Calculated maximum atomic spin moment, maximum shift of a host atom and gap between filled and empty levels for a set of nitrogen interstitials in crystals that contain nitrogen

For 9 nitrogen interstitials in crystals that contain nitrogen, maximum atomic spin moment, maximum shift of a host atom and gap between filled and empty levels were calculated with PBEsol in Quantum ESPRESSO 7.5 and are tabulated below.

```
crystal,crystal structure,defect,max. spin moment of an atom (μB),max. shift of a host atom (Å),gap between filled and empty levels (eV)
Hf3N4,I-43d,"N interstitial, cell of 29 atoms",0.1,0.55,0.000
Al3NO3,R-3m,"N interstitial, cell of 29 atoms",0.3,0.56,0.950
Ge3N4,P31c,"N interstitial, cell of 29 atoms",0.2,0.58,0.677
YScN2,P3m1,"N interstitial, cell of 37 atoms",0.1,0.58,0.000
AlN,wurtzite,"N interstitial, cell of 37 atoms",0.3,0.62,0.169
YScIn2N4,Pmmm,"N interstitial, cell of 33 atoms",0.2,0.64,0.000
Al2GaInN4,P-42m,"N interstitial, cell of 33 atoms",0.2,0.66,0.625
InAlN2,P3m1,"N interstitial, cell of 37 atoms",0.2,0.72,0.429
Si5GeN8,I-4,"N interstitial, cell of 29 atoms",0.2,0.86,0.153
```

Gap between filled and empty levels and maximum atomic spin moment tend to increase together across the table. The trend does not hold for the N interstitial in Ge3N4 and the N interstitial in AlN: with a larger gap between filled and empty levels (0.677 eV against 0.169 eV), the N interstitial in Ge3N4 has a smaller maximum atomic spin moment (0.2 μB against 0.3 μB). Crystals that contain aluminium (4 in total) average 0.543 eV in gap between filled and empty levels, the others 0.166 eV.